Transverse speeds of sound of crystals that contain gallium

The table below lists the transverse speeds of sound of 9 crystals that contain gallium, calculated with PET-MAD-S 1.6 in UPET. Unlike the other columns, the mean atomic mass was not calculated but taken from the formula.

```
crystal              transverse speed of sound (km/s)  mean atomic mass (u)
GaInC3N6 (R3c)                                  3.016                 27.69
Ga2In2BiSbP2 (P3m1)                             1.918                 95.22
AlGa4P5 (I-4m2)                                 3.594                 46.07
GaIn6P7 (R3m)                                   2.608                 69.68
Al5GaSb6 (P31m)                                 2.514                 77.93
Ga2InN3 (P3m1)                                  3.563                 49.38
Ga2InSb2As (Cm)                                 2.273                 95.45
AlGa2As3 (I-4m2)                                2.910                 65.20
ScGaN2 (P3m1)                                   3.654                 35.67
```

There is a general tendency for the transverse speed of sound to fall as the mean atomic mass rises, though not in every case. AlGa4P5 and GaInC3N6 go against this. The mean atomic mass of AlGa4P5 is higher (46.07 u against 27.69 u), but its transverse speed of sound is higher than that of GaInC3N6 (3.594 km/s against 3.016 km/s).

Taking the 3 crystals that contain antimony on their own, their transverse speed of sound averages 2.235 km/s, against 3.224 km/s for the rest. ScGaN2 has the highest transverse speed of sound in the table, 3.654 km/s, and Ga2In2BiSbP2 the lowest, 1.918 km/s.

One limitation is that calculations of this kind can't tell whether all these crystals can be made. Some of them have only been described on paper.